### Calculated formation energy, density and volume per atom of crystals with the half-Heusler structure

The table lists the formation energy, density and volume per atom of 8 crystals with the half-Heusler structure, calculated with SevenNet-l3i5 in SevenNet 0.13.0. The mean atomic mass column is derived from the formula, not from the calculations.

```
crystal  formation energy (eV/atom)  mean atomic mass (u)  density (g/cm³)  volume per atom (Å³)
CePdBi                        -0.85                 151.8              9.3                 27.05
TaFeSb                        -0.28                 119.5             11.3                 17.61
TiCoBi                        -0.29                 105.3              9.5                 18.41
NbFeSb                        -0.34                  90.2              8.4                 17.72
VFeSb                         -0.25                  76.2              7.8                 16.15
PbHF                          -0.86                  75.7              7.4                 16.93
NiPdSi                        -0.17                  64.4              7.5                 14.35
CoMoSi                        -0.31                  61.0              7.0                 14.44
```

Crystals with a larger volume per atom tend to have a higher mean atomic mass. TiCoBi and TaFeSb are one exception to this tendency: TiCoBi has the larger volume per atom (18.41 Å³ against 17.61 Å³), yet its mean atomic mass is lower (105.3 u against 119.5 u).

Among these crystals, the volume per atom is largest for CePdBi (27.05 Å³) and smallest for NiPdSi (14.35 Å³). In the series VFeSb 16.15 Å³, NbFeSb 17.72 Å³, TaFeSb 17.61 Å³, the volume per atom does not change in one direction down the group.